Results for crystals of 5 elements: density and mean nearest-neighbour distance

The density and mean nearest-neighbour distance of 10 crystals of 5 elements were obtained from r2SCAN+D3(BJ)-ATM calculations performed with the unnamed plane-wave code and are collected in the table. The mean atomic mass was determined from the formula of each crystal, not from the calculations.

| crystal | structure | density (g/cm³) | mean nearest-neighbour distance (Å) | mean atomic mass (u) |
|---|---|---|---|---|
| Mg2Cd2HgTe2Se3 | P1 | 5.327 | 2.63 | 96.61 |
| Sr2ZnCu2S2O2 | I4/mmm | 5.521 | 2.30 | 51.54 |
| Ga4Cu2P2SeS3 | C2 | 4.575 | 2.31 | 53.59 |
| AlGaB10As2N10 | P1 | 2.742 | 1.53 | 20.61 |
| K2La2ZrSn3O12 | I4mm | 6.131 | 2.18 | 49.77 |
| ZnH10C10N2F4 | P2_1/c | 1.944 | 1.23 | 11.10 |
| Cs4GeSnICl11 | Cm | 3.594 | 2.68 | 68.88 |
| Ga3In5Te2Se2S4 | P3m1 | 4.973 | 2.57 | 82.79 |
| Cs4GeSnI11Cl | Cm | 4.635 | 3.04 | 119.69 |
| Ga4In4Bi3SbAs4 | R3m | 6.297 | 2.56 | 111.66 |

The mean nearest-neighbour distance ranges from 1.23 Å for ZnH10C10N2F4 to 3.04 Å for Cs4GeSnI11Cl. Crystals with a larger mean nearest-neighbour distance tend to have a higher mean atomic mass as well. Not every pair fits. For Cs4GeSnICl11 the mean nearest-neighbour distance is 2.68 Å and the mean atomic mass is 68.88 u. For Ga4In4Bi3SbAs4 they are 2.56 Å and 111.66 u. The mean atomic mass of Cs4GeSnICl11 is lower, although its mean nearest-neighbour distance is larger.